Using Elk 10.4.9 with LDA, we calculated the refractive index at 193 nm and extinction coefficient at 589 nm of 9 crystals of three elements, and the results are collected in the table. Relaxation of the structures had been done with r2SCAN ahead of these runs. Unlike the other columns, the mean atomic mass comes directly from the formula, not from calculation.

```
crystal,structure,refractive index at 193 nm,extinction coefficient at 589 nm,mean atomic mass (u)
TiPbSe3,cubic perovskite,1.130,2.9,98.40
ZrHf2N2,R3m,2.104,3.0,95.24
Ge3Te2Se,I4/mmm,1.752,6.3,92.01
NbCo2Ag,Pm-3m,1.129,4.3,79.66
Ba2CuO3,Immm,2.200,0.4,64.37
Ba3As2S8,P-3m1,2.008,0.2,62.95
PbTiO3,cubic perovskite,2.345,0.0,60.61
Al7InAs8,P-3m1,0.830,3.8,56.44
Ba3P2S8,P-3m1,2.168,0.0,56.19
```

Values of refractive index at 193 nm range from 0.830 for Al7InAs8 up to 2.345 for PbTiO3. Crystals with a higher refractive index at 193 nm mostly have a lower extinction coefficient at 589 nm, though there are exceptions. Ge3Te2Se and Al7InAs8 run against this tendency: Ge3Te2Se has the higher refractive index at 193 nm of the two (1.752 against 0.830), yet its extinction coefficient at 589 nm is higher (6.3 against 3.8). Mean refractive index at 193 nm: 2.125 for the 3 crystals that contain barium, 1.548 for the others.